For 13 films that contain sodium, the table gives the ionisation energy, electron affinity and minimum direct gap that VASP 6.6.1 yields at the HSE06 level. Before these calculations, we relax the crystal structures with PBEsol.

| crystal | crystal structure | film | ionisation energy (eV) | electron affinity (eV) | minimum direct gap (eV) |
|---|---|---|---|---|---|
| NaAsF6(001) | Fm-3m | 12.1 Å | 11.525 | 3.98 | 7.546 |
| NaLiCl2(110) | P4/mmm | 13.4 Å | 7.683 | 1.10 | 6.579 |
| KNa2Cl3(010) | Immm | 11.8 Å | 7.401 | 1.18 | 6.226 |
| NaAsClF5(001) | – | 8 Å, Cl at the surface | 9.352 | 3.91 | 5.450 |
| NaTaO3(001) | Pnma | 5.5 Å | 7.195 | 2.19 | 5.058 |
| NaBr(110) | rock salt | 8.4 Å | 6.900 | 2.02 | 4.878 |
| NaAgCl2(001) | – | 11 Å, Na at the surface | 5.649 | 2.38 | 4.768 |
| Na3I2Br(11-20) | P-6m2 | 8.6 Å | 6.891 | 2.25 | 4.649 |
| Na2BiSbS4(11-20) | – | 8 Å, Sb at the surface | 5.258 | 2.85 | 2.603 |
| NaS(11-20) | P6_3/mmc | 6.7 Å | 4.738 | 2.30 | 2.486 |
| NaBiS2(11-20) | R-3m | 6.1 Å | 4.816 | 3.85 | 0.964 |
| Na6BiSb(11-20) | P-6m2 | 10.7 Å | 3.671 | 2.92 | 0.752 |
| Na2LiBi(10-10) | – | 9 Å, Li at the surface | 3.619 | 3.29 | 0.325 |

Crystals with a higher ionisation energy mostly have a larger minimum direct gap as well. An exception is NaAsClF5(001), whose ionisation energy of 9.352 eV is higher than that of NaLiCl2(110) (7.683 eV), while its minimum direct gap, 5.450 eV, is smaller than that of NaLiCl2(110), 6.579 eV.